Density, mean nearest-neighbour distance and density of states near the Fermi level across crystals that contain copper

Here is a table of 6 crystals that contain copper with their density, mean nearest-neighbour distance and density of states near the Fermi level, all calculated with PBE in VASP.

```
crystal     structure  density (g/cm³)  mean nearest-neighbour distance (Å)  DOS within 0.2 eV of the Fermi level (states/eV per atom)
MgCu3Se2S2       P3m1            4.397                               2.3331                                                       0.80
Al5Cu3             Pm            4.684                               2.6284                                                       0.30
TiCuGe           Cmcm            6.871                               2.5198                                                       0.69
ZrCu          WC type            7.079                               2.8383                                                       0.97
Co2NiCu3        P-3m1            8.909                               2.4962                                                       0.81
CuRh          WC type           10.379                               2.6532                                                       1.26
```

In most cases, a crystal whose density of states near the Fermi level is higher also has a density that is higher. An example that does not fit is MgCu3Se2S2 against Al5Cu3: 0.80 states/eV per atom against 0.30 states/eV per atom in density of states near the Fermi level, but 4.397 g/cm³ against 4.684 g/cm³ in density, so the density of MgCu3Se2S2 is lower.

With densities of states near the Fermi level of 0.80 states/eV per atom and 0.81 states/eV per atom, MgCu3Se2S2 and Co2NiCu3 are very close in density of states near the Fermi level. Their densities, 4.397 g/cm³ and 8.909 g/cm³, are not. At the top end of the density of states near the Fermi level column sits CuRh with 1.26 states/eV per atom. At the bottom end sits Al5Cu3 with 0.30 states/eV per atom.

Measured volumes are usually a little smaller than those from PBE, so its densities are usually slightly too low.